**A table of density and band gap for crystals that contain fluorine**

For 8 crystals that contain fluorine, the density and band gap were computed with vdW-DF2 in SIESTA, and the results appear in the table. The column of mean atomic masses derived from the formulas, not from the calculations.

| crystal | mean atomic mass (u) | density (g/cm³) | band gap (eV) |
|---|---|---|---|
| LiInTl2F6 (Fm-3m) | 64 | 6.60 | 3.949 |
| BaClF (P4/nmm) | 64 | 4.25 | 5.883 |
| Cs2SiF6 (Fm-3m) | 45 | 3.78 | 7.002 |
| RbKZn2F6 (Fm-3m) | 37 | 4.12 | 3.986 |
| YF3 (ReO3 type) | 36 | 2.80 | 6.902 |
| CaClF (P4/nmm) | 32 | 2.85 | 5.737 |
| RbKMg2F6 (Fm-3m) | 29 | 3.38 | 6.726 |
| ScF3 (ReO3 type) | 25 | 2.45 | 5.917 |

The density ranged from 2.45 g/cm³ for ScF3 to 6.60 g/cm³ for LiInTl2F6. The density and the mean atomic mass tended to go up together in this table.

A counterexample came from RbKMg2F6 and YF3: with 3.38 g/cm³ the density of RbKMg2F6 was higher than the 2.80 g/cm³ of YF3, but its mean atomic mass of 29 u was lower than 36 u. The lower density of YF3 came entirely from how much room its atoms took up: 21.604 Å³ per atom, while RbKMg2F6 needed only 14.096 Å³. That outweighed the heavier atoms of YF3, because density is mean atomic mass divided by volume per atom.